Computed values of band gaps for crystals of space group P-43m

For 10 crystals of space group P-43m, the band gaps were calculated with rSCAN, using GPAW. The results are given in the table below. Before these calculations, the structures were relaxed with PBE. The mean atomic mass follows from the chemical formula alone and is not a result of the calculations.

| crystal | mean atomic mass (u) | band gap (eV) |
|---|---|---|
| B4SbAs3 | 49 | 1.204 |
| B4SbP3 | 32 | 1.081 |
| Al4AsN3 | 28 | 0.000 |
| GaIn3As4 | 89 | 0.000 |
| Al4As3P | 45 | 1.712 |
| Si7Ge | 34 | 0.605 |
| Ga3InAs4 | 78 | 0.253 |
| Al4Sb3As | 69 | 1.050 |
| TaCu3S4 | 62 | 2.062 |
| B4SbN3 | 26 | 0.000 |

In this set of crystals, the band gap does not follow the mean atomic mass in any recognizable way. For B4SbN3 0.000 eV, B4SbP3 1.081 eV, B4SbAs3 1.204 eV, where one element is replaced by the next one down its group, the band gap increases at each step.